Volume per atom and density across a set of crystals of space group Fm-3m

We calculated the volume per atom and density of 17 crystals of space group Fm-3m with PBE, running the calculations in the unnamed plane-wave code. The table gathers the results. The mean atomic mass in the table is not a result of the calculations. It follows directly from the chemical formula. Calculations with PBE usually give volumes slightly above the measured ones, which leads to densities slightly below them.

```
crystal    volume per atom (Å³)  density (g/cm³)  mean atomic mass (u)
BaSr3                      56.3            2.952                 100.0
Rb2HfCl6                   31.7            3.275                  62.5
K2SnBr6                    35.5            3.514                  75.1
Cs2WCl6                    32.8            3.726                  73.6
Cs2PtCl6                   33.0            3.762                  74.8
Cs2NaMoF6                  18.2            4.545                  49.9
Cs2LiMoF6                  17.0            4.726                  48.3
Sr2ZrTiO6                  13.3            5.122                  41.0
Sr2ZrHfO6                  14.4            6.233                  54.1
LaF3                       12.6            6.438                  49.0
Ba2NaReO6                  14.7            6.550                  58.0
Sr2HfSnO6                  14.1            6.718                  56.8
GaSn3                      26.2            6.747                 106.5
AlCu3                      12.5            7.205                  54.4
La2HfCoO6                  13.2            7.705                  61.1
FeNi3                      11.2            8.582                  58.0
SrTa2PbO6                  13.5            9.248                  75.3
```

Scanning the volume per atom column, you will find the largest value for BaSr3, at 56.3 Å³, and the smallest for FeNi3, at 11.2 Å³. As a rough rule, crystals with a higher density tend to have a smaller volume per atom. Not every pair follows this rule. GaSn3 has a higher density than Sr2ZrTiO6 (6.747 g/cm³ against 5.122 g/cm³), yet its volume per atom is larger: 26.2 Å³ against 13.3 Å³. The atoms of GaSn3 are heavier on average than those of Sr2ZrTiO6, at 106.5 u against 41.0 u. That is why GaSn3 is denser, even though it has the larger volume per atom. A mean volume per atom of 32.5 Å³ for the 3 crystals that contain chlorine stands against 19.5 Å³ for all the others.